For 11 crystals of four elements, the formation energy and mean nearest-neighbour distance given here come from PBEsol calculations run in Quantum ESPRESSO 7.5.

```
crystal	structure	formation energy (eV/atom)	mean nearest-neighbour distance (Å)
BaSr2Nb3O9	P-3m1	-2.9564	2.1795
Sc3Zn2InO8	R-3m	-2.6302	2.0438
Mg2ScNbO6	P4/mmm	-2.4895	2.0652
LiLaSO	P4/nmm	-2.5295	2.3902
BaTi2PbO6	R3m	-2.8032	2.0260
Al5BP2N4	P3m1	-0.9514	1.8919
La2ScAlSe6	Fm-3m	-1.3493	2.6430
TaZnSbO6	F-43m	-1.6464	2.0368
SrZnSO	Cmcm	-1.8474	2.2248
KLaHf2O6	I-42m	-3.3602	2.1788
Hg8Te6SeS	Amm2	-0.1284	2.6962
```

The mean nearest-neighbour distances span 1.8919 Å (Al5BP2N4) to 2.6962 Å (Hg8Te6SeS). In this set, mean nearest-neighbour distances and formation energies vary without any clear connection.